# Calculated lattice parameter c and bulk modulus of crystals of the CdI2 type

Below are lattice parameter c and bulk modulus for 9 crystals of the CdI2 type, as obtained from calculations with vdW-DF-cx in SIESTA.

```
crystal	c (Å)	bulk modulus (GPa)
HfTe2	6.6747	36
HfSe2	6.0756	38
ZrSe2	6.0717	40
SnSe2	5.9057	36
GeSe2	5.8522	44
HfS2	5.8331	39
NbS2	5.7707	52
ZrS2	5.7331	41
PtTe2	5.2728	66
```

Where the lattice parameter c is larger, the bulk modulus is usually lower. HfSe2 and SnSe2 do not follow this tendency. HfSe2 has the larger lattice parameter c (6.0756 Å against 5.9057 Å), but its bulk modulus is higher (38 GPa against 36 GPa).